# Computed distance to the site's neighbours and change in volume per atom in point defects in crystals that contain tin

I ran SevenNet-l3i5+D3(BJ) calculations in SevenNet for 9 point defects in crystals that contain tin, and the table gives the resulting distance to the site's neighbours and change in volume per atom.

```
crystal    crystal structure                      defect  mean distance to neighbours (Å)  change in volume (%)
SnS2               CdI2 type  Be-doped, cell of 27 atoms                            2.372                -3.697
Sn4Se5S3                  Pm   P-doped, cell of 24 atoms                            2.585                -1.471
ZrHfSnSe6               P3m1  As-doped, cell of 36 atoms                            2.718                -1.316
Sn2Sb2Te5                 Cm  Bi-doped, cell of 36 atoms                            3.200                -0.579
Si5SnC6                 P3m1                     4.17% N                            1.931                -0.441
HfSnSe4                P-3m1  Sb-doped, cell of 24 atoms                            2.736                -0.098
Cu2ZnSnS4              I-42m  Hg-doped, cell of 32 atoms                            2.532                 2.958
ZrSn3Se8               P-3m1                     12.5% I                            3.049                 6.618
Zn4GeSnO8              F-43m  Bi-doped, cell of 28 atoms                            2.328                 6.826
```

I could not see any clear link between the change in volume per atom and the distance to the site's neighbours in these results. The distance to the site's neighbours ranged from 1.931 Å for Si5SnC6 with 4.17% N up to 3.200 Å for Bi-doped Sn2Sb2Te5.